**Table of maximum gap near the Fermi level and maximum atomic spin moment for point defects in crystals that contain fluorine**

We consider 7 point defects in crystals that contain fluorine. Their maximum gap near the Fermi level and maximum atomic spin moment were calculated with SIESTA at the LDA level and are listed below. Structural relaxation was carried out beforehand, with PBE.

```
crystal   crystal structure                                                               defect  max. gap near the Fermi level (eV)  max. spin moment of an atom (μB)
CaClF                P4/nmm                                         Ca vacancy, cell of 47 atoms                               5.883                              0.21
Cs2NaYF6              Fm-3m                                         Cs vacancy, cell of 29 atoms                               6.665                              0.09
CaCuF4               I4/mcm                                  Ca-on-Cu antisite, cell of 24 atoms                               3.333                              0.65
LiF                  I4/mmm  Hg-doped, +0.5% biaxial strain in the (001) plane, cell of 32 atoms                               3.992                              0.42
LiBiF6                  R-3                                    Li interstitial, cell of 33 atoms                               5.321                              0.18
Li2HfF6               P-31m                                  Hf-on-Li antisite, cell of 27 atoms                               4.708                              0.39
PbClF                P4/nmm                                          F vacancy, cell of 23 atoms                               2.381                              0.24
```

- The maximum atomic spin moment ranges from 0.09 μB for the Cs vacancy in Cs2NaYF6 to 0.65 μB for the Ca-on-Cu antisite in CaCuF4.
- The maximum atomic spin moment and the maximum gap near the Fermi level tend to move in opposite directions: where the maximum atomic spin moment is larger, the maximum gap near the Fermi level is usually smaller.
- Not every pair follows this pattern. For Hg-doped LiF the maximum atomic spin moment is 0.42 μB and for the F vacancy in PbClF it is 0.24 μB, so Hg-doped LiF has the larger maximum atomic spin moment, yet the maximum gap near the Fermi level of Hg-doped LiF, 3.992 eV, is larger than the 2.381 eV of the F vacancy in PbClF.